# Crystals of four elements: effective electron mass and band gap

For 9 crystals of four elements, the effective electron mass and band gap shown below come from calculations with LDA, run in PySCF 2.15.1. The atoms sit where a prior relaxation with PBE+D3(BJ) placed them.

| crystal | electron mass (mₑ) | band gap (eV) |
|---|---|---|
| Sb2TeSeS (R3m) | 0.11 | 0.3 |
| Al2B2PN3 (P-6m2) | 0.23 | 0.8 |
| BiSbTe2S (R3m) | 0.37 | 0.5 |
| CdPbTeSe (R3m) | 0.37 | 0.7 |
| HgPbTeSe (R3m) | 0.42 | 0.5 |
| HfPtSe2S2 (Pm) | 0.50 | 0.4 |
| AlInAg2Cl8 (P-1) | 0.52 | 1.6 |
| W2Mo2Se5S3 (P3m1) | 0.58 | 0.5 |
| W2Mo2TeSe7 (P3m1) | 0.68 | 0.5 |

Knowing the band gap of a crystal here says little about its effective electron mass.